## Screening of crystals of space group Pnnm: band gap on the k-point mesh and maximum atomic spin moment

The table below lists the band gap on the k-point mesh and maximum atomic spin moment of 12 crystals of space group Pnnm, calculated with r2SCAN in VASP. The crystal structures used in these calculations had previously been relaxed with PBE+U. Gaps under 0.1 eV are given as zero.

| crystal | gap on the k-point mesh (eV) | max. spin moment of an atom (μB) |
|---|---|---|
| Al2Ni3O6 | 1.3 | 1.67 |
| MgNi2B2O6 | 2.7 | 1.70 |
| K3YNi2O6 | 0.7 | 1.79 |
| K2Co6O7 | 1.1 | 2.54 |
| K2Zn4Co2O7 | 0.3 | 2.56 |
| CoHg2F6 | 0.0 | 2.78 |
| K3ScCo2O6 | 1.4 | 2.80 |
| Rb2Fe6O7 | 0.6 | 3.56 |
| Fe2Co3O6 | 0.3 | 3.91 |
| MnCr2Ge2O6 | 0.3 | 4.52 |
| MnNi2B2O6 | 1.4 | 4.54 |
| Mn2FeB2O6 | 1.1 | 4.57 |

No consistent tendency in the band gap on the k-point mesh can be read from the maximum atomic spin moment for this set of crystals. With a band gap on the k-point mesh of 2.7 eV, MgNi2B2O6 stands at the top of the set. CoHg2F6 stands at the bottom, with 0.0 eV.

Calculations of this type leave open whether all of these crystals can be made. Several of them exist only on paper.